We calculated the volume per atom and density of 10 crystals that contain palladium with EAM, using LAMMPS 22 Jul 2025. The results are listed below. Unlike the other columns, the mean atomic mass is fixed by the formula alone.

```
crystal,volume per atom (Å³),density (g/cm³),mean atomic mass (u)
Co3Pd (Imm2),12.184,9.65,70.80
FeCo3Pd2 (P3m1),12.615,9.77,74.25
Ni5Pd3 (I4/mmm),12.617,10.08,76.59
Co5Pd3 (P-6m2),12.704,10.03,76.74
Co2PdPt (P4mm),13.006,13.39,104.84
CoNiPd2 (Pmmm),13.155,10.43,82.62
FeNiPd2 (P2/m),13.249,10.26,81.84
CoPdPt (Imm2),13.544,14.73,120.14
PdPt (P4/nmm),14.839,16.87,150.75
Al2Cu2Au3Pd2 (P3m1),15.592,11.65,109.42
```

Crystals with a higher mean atomic mass mostly have a larger volume per atom as well. Co2PdPt and FeNiPd2 run counter to this tendency. The mean atomic mass of Co2PdPt (104.84 u) exceeds that of FeNiPd2 (81.84 u), whereas the volume per atom of Co2PdPt (13.006 Å³) is smaller than that of FeNiPd2 (13.249 Å³). The mean volume per atom is 12.868 Å³ among the 6 crystals that contain cobalt and 14.074 Å³ among the rest.